Crystals that contain tungsten: calculated elastic constant C12 and Poisson's ratio

The table lists the elastic constant C12 and Poisson's ratio of 17 crystals that contain tungsten, calculated with SevenNet-l3i5 in SevenNet 0.13.0.

\begin{tabular}{lrrr}
\hline
crystal & structure & C12 (GPa) & Poisson's ratio \\
\hline
VWGe & I4mm & 205.0 & 0.3844 \\
TiAlPtW & P4mm & 179.5 & 0.3595 \\
Nb2Co7WMo3 & R3m & 165.1 & 0.3339 \\
TiWC & P3m1 & 139.8 & 0.3357 \\
Sr3FeWO7 & I4mm & 70.6 & 0.2858 \\
SrCaWMoO8 & I-4 & 50.9 & 0.3167 \\
ReW3O12 & P4/mmm & 42.2 & 0.2827 \\
Cr2WMoN4 & P3m1 & 246.5 & 0.3682 \\
SrCaW2O8 & I-4 & 54.3 & 0.3234 \\
HfWCN & P3m1 & 234.1 & 0.3493 \\
W5SiB2 & I4/mcm & 255.3 & 0.3622 \\
NbWSi3C5 & P3m1 & 115.3 & 0.3601 \\
Nb3AlPtW3 & R3 & 150.2 & 0.3502 \\
Re2W3 & R-3m & 273.7 & 0.3788 \\
SrMnWO6 & P312 & 92.9 & 0.3097 \\
NbWC & R3m & 160.1 & 0.3664 \\
Hf3W3Si2C4 & P3m1 & 180.6 & 0.3459 \\
\hline
\end{tabular}

As a rule, though not always, a higher Poisson's ratio comes with a higher elastic constant C12. NbWC does not follow this pattern: its Poisson's ratio is higher than that of HfWCN (0.3664 against 0.3493), yet its elastic constant C12 is lower (160.1 GPa against 234.1 GPa).

The highest elastic constant C12 here belongs to Re2W3 (273.7 GPa), and the lowest to ReW3O12 (42.2 GPa). Splitting the table, the 5 crystals that contain oxygen give a mean elastic constant C12 of 62.2 GPa, while the others give 192.1 GPa.